The mean nearest-neighbour distance, minimum direct gap and electron affinity of some sheets that contain bromine

The table lists the mean nearest-neighbour distance, minimum direct gap and electron affinity of 7 sheets that contain bromine. All values were calculated with rev-vdW-DF2 in VASP.

```
crystal                     form  mean nearest-neighbour distance (Å)  minimum direct gap (eV)  electron affinity (eV)
CdBr2    turned 180°, Br over Br                               2.8017                     2.94                   4.404
BiBr3                   2 layers                               2.8916                     2.80                   4.463
SbBrO               single layer                               2.5526                     2.72                   5.196
PbBr2    turned 180°, Br over Pb                               3.0572                     2.70                   4.465
ZrPbBr6                 2 layers                               2.6917                     2.64                   4.431
AuBr                    2 layers                               2.5027                     1.57                   3.952
GaSBr                   2 layers                               2.4629                     1.46                   5.190
```

Crystals with a larger minimum direct gap mostly have a larger mean nearest-neighbour distance as well. This is a trend, not a strict rule. An exception is CdBr2. Its minimum direct gap is larger than that of PbBr2, at 2.94 eV against 2.70 eV. Its mean nearest-neighbour distance is smaller, though, at 2.8017 Å against 3.0572 Å. The mean nearest-neighbour distance is largest for PbBr2, at 3.0572 Å. It is smallest for GaSBr, at 2.4629 Å.